# Crystals of three elements: band gaps

For this comparison I took 20 crystals of three elements and calculated their band gaps with HSE03, using the unnamed code. The geometries were relaxed beforehand, using PBEsol. No calculation lies behind the mean atomic mass. The formula fixes it.

| crystal | band gap (eV) | mean atomic mass (u) |
|---|---|---|
| TiSiC2 (P6_3mc) | 1.51 | 25.0 |
| YSc2F9 (Cmmm) | 8.59 | 29.2 |
| SrCa2F6 (P-3m1) | 8.97 | 31.3 |
| Sc2ZnO4 (spinel) | 4.67 | 31.3 |
| CdSO4 (Pmn2_1) | 5.04 | 34.7 |
| ZnGa2O4 (spinel) | 4.12 | 38.4 |
| Mg6As3P (R-3m) | 1.16 | 40.2 |
| Ca2PbF6 (P-3m1) | 5.87 | 44.6 |
| TaAlO4 (C2/m) | 5.50 | 45.3 |
| AlGa4P5 (R3m) | 2.07 | 46.1 |
| NbSbO4 (Cmmm) | 0.94 | 46.4 |
| TiSeO (half-Heusler) | 0.80 | 47.6 |
| VAsF (Cmmm) | 0.00 | 48.3 |
| Nb4CrN5 (I4/mmm) | 0.00 | 49.4 |
| Cr3AgN (P-4m2) | 0.00 | 55.6 |
| CuInS2 (P-4m2) | 0.93 | 60.6 |
| ScNiSb (half-Heusler) | 0.29 | 75.1 |
| FeNiPd2 (P4/mmm) | 0.00 | 81.8 |
| Cd6As3P (R-3m) | 0.00 | 93.0 |
| CdSnTe2 (R-3m) | 0.00 | 121.6 |

Crystals with a higher mean atomic mass mostly turn out to have a smaller band gap. Ca2PbF6 and TiSiC2 break the pattern. With 44.6 u, Ca2PbF6 has the higher mean atomic mass (against 25.0 u for TiSiC2), while its band gap of 5.87 eV is larger than the 1.51 eV of TiSiC2. Likewise, ScNiSb has a higher mean atomic mass than VAsF (75.1 u and 48.3 u), while the band gap of ScNiSb, 0.29 eV, is larger than the 0.00 eV of VAsF. Splitting the table in two, I get a mean band gap of 5.86 eV for the 4 crystals that contain fluorine and of 1.69 eV for the rest.